Using LAMMPS with EAM, the density, Debye temperature and volume per atom were calculated for each of 17 crystals that contain iron, and the table records the results.

```json
[
  {"crystal": "Fe3CoNi8 (Pmmm)", "density (g/cm³)": 8.7, "elastic Debye temperature (K)": 417.50, "volume per atom (Å³)": 11.1},
  {"crystal": "FeNi6Pt (Cmcm)", "density (g/cm³)": 11.3, "elastic Debye temperature (K)": 379.71, "volume per atom (Å³)": 11.1},
  {"crystal": "FeCoNi (Amm2)", "density (g/cm³)": 8.6, "elastic Debye temperature (K)": 373.63, "volume per atom (Å³)": 11.2},
  {"crystal": "Fe2CoNi (P4/mmm)", "density (g/cm³)": 8.3, "elastic Debye temperature (K)": 348.42, "volume per atom (Å³)": 11.5},
  {"crystal": "Fe7Ni (Pmmm)", "density (g/cm³)": 8.1, "elastic Debye temperature (K)": 455.06, "volume per atom (Å³)": 11.5},
  {"crystal": "Fe3CoNiPt (P3m1)", "density (g/cm³)": 11.6, "elastic Debye temperature (K)": 377.51, "volume per atom (Å³)": 11.5},
  {"crystal": "Fe6Co (C2/m)", "density (g/cm³)": 8.0, "elastic Debye temperature (K)": 456.69, "volume per atom (Å³)": 11.6},
  {"crystal": "Fe2Co2Pt (R3m)", "density (g/cm³)": 11.7, "elastic Debye temperature (K)": 286.52, "volume per atom (Å³)": 12.0},
  {"crystal": "FeNi2Pt2 (Imm2)", "density (g/cm³)": 15.1, "elastic Debye temperature (K)": 258.42, "volume per atom (Å³)": 12.4},
  {"crystal": "Fe4NiPd2Pt (C2/m)", "density (g/cm³)": 11.3, "elastic Debye temperature (K)": 305.95, "volume per atom (Å³)": 12.7},
  {"crystal": "FeNiPdPt (P2/m)", "density (g/cm³)": 13.4, "elastic Debye temperature (K)": 285.55, "volume per atom (Å³)": 12.8},
  {"crystal": "Fe2PdPt (C2/m)", "density (g/cm³)": 13.3, "elastic Debye temperature (K)": 286.92, "volume per atom (Å³)": 12.9},
  {"crystal": "FePd (P4/mmm)", "density (g/cm³)": 10.3, "elastic Debye temperature (K)": 331.25, "volume per atom (Å³)": 13.1},
  {"crystal": "FeCo2Pd3 (Cm)", "density (g/cm³)": 10.3, "elastic Debye temperature (K)": 303.54, "volume per atom (Å³)": 13.2},
  {"crystal": "FePd (C2/m)", "density (g/cm³)": 10.2, "elastic Debye temperature (K)": 322.73, "volume per atom (Å³)": 13.3},
  {"crystal": "Fe3Co2Pd5 (C2/m)", "density (g/cm³)": 10.2, "elastic Debye temperature (K)": 336.80, "volume per atom (Å³)": 13.3},
  {"crystal": "FePd (R-3m)", "density (g/cm³)": 10.1, "elastic Debye temperature (K)": 323.08, "volume per atom (Å³)": 13.3}
]
```

At one end of the range stood Fe6Co, with a Debye temperature of 456.69 K, the highest Debye temperature in the table. At the other end stood FeNi2Pt2, with 258.42 K. On the whole, the Debye temperature was lower where the density was higher. For FeNi6Pt compared with FePd (R-3m), the tendency was reversed. The density was 11.3 g/cm³ against 10.1 g/cm³, while the Debye temperature was 379.71 K against 323.08 K, so FeNi6Pt had the higher density and still the higher Debye temperature. Averaged over the 8 crystals that contain palladium, the Debye temperature was 311.98 K. The remaining crystals averaged 372.61 K.